# Exercise: change in volume per atom and distance to the site's neighbours across gallium-doped crystals

In this exercise we work with 7 gallium-doped crystals, whose change in volume per atom and distance to the site's neighbours were computed at the GFN1-xTB level in tblite 0.8.0.

```
crystal   crystal structure                                                                defect  change in volume (%)  mean distance to neighbours (Å)
Si4GeSn                P3m1                                            Ga-doped, cell of 36 atoms                  -0.5                            2.470
AlP             zinc blende                                            Ga-doped, cell of 32 atoms                   0.1                            2.472
AlAs                 Cmc2_1   Ga-doped, −1% biaxial strain in the (10-10) plane, cell of 32 atoms                   0.4                            2.495
Ge7Sn                    Cm                                            Ga-doped, cell of 32 atoms                  -0.5                            2.527
SiGe                   Pmma                                            Ga-doped, cell of 32 atoms                   0.6                            2.530
Si3Ge2Sn               P3m1                                            Ga-doped, cell of 24 atoms                   1.2                            2.534
WSe2               P6_3/mmc  Ga-doped, −4.5% biaxial strain in the (0001) plane, cell of 24 atoms                   5.2                            2.672
```

The distance to the site's neighbours ranges from 2.470 Å for Ga-doped Si4GeSn up to 2.672 Å for Ga-doped WSe2. If the rows are compared pairwise, the one with the larger change in volume per atom usually also has the larger distance to the site's neighbours. Against the tendency, Ga-doped AlP combines a larger change in volume per atom than Ga-doped Ge7Sn (0.1 % against -0.5 %) with a distance to the site's neighbours that is smaller (2.472 Å against 2.527 Å).